The values in this table are Fermi velocity, density of states near the Fermi level and volume per atom for 12 crystals of space group P4/nmm, calculated in VASP 6.6.1 at the SCAN level. Unlike the other columns, the mean atomic mass does not depend on the calculations. It is given by the formula.

| crystal | mean Fermi velocity (×10⁵ m/s) | DOS within 0.2 eV of the Fermi level (states/eV per atom) | volume per atom (Å³) | mean atomic mass (u) |
|---|---|---|---|---|
| TaPt | 5.56 | 0.4 | 16.3 | 188.01 |
| TaPd | 4.99 | 0.5 | 16.1 | 143.69 |
| TaNi | 4.68 | 0.5 | 14.0 | 119.82 |
| TiCu | 3.87 | 0.6 | 13.9 | 55.71 |
| TaAg | 4.63 | 0.7 | 17.4 | 144.41 |
| TaRh | 3.71 | 0.8 | 15.8 | 141.93 |
| PtRu | 5.95 | 0.8 | 14.1 | 148.07 |
| AgPt | 4.33 | 0.8 | 15.7 | 151.48 |
| TiGa | 2.72 | 0.9 | 16.1 | 58.80 |
| TiAl | 2.57 | 0.9 | 16.2 | 37.42 |
| RuW | 4.40 | 1.0 | 14.4 | 142.45 |
| TiTa | 3.47 | 1.7 | 17.3 | 114.41 |

In this table there is no clear relation between the volume per atom and the Fermi velocity.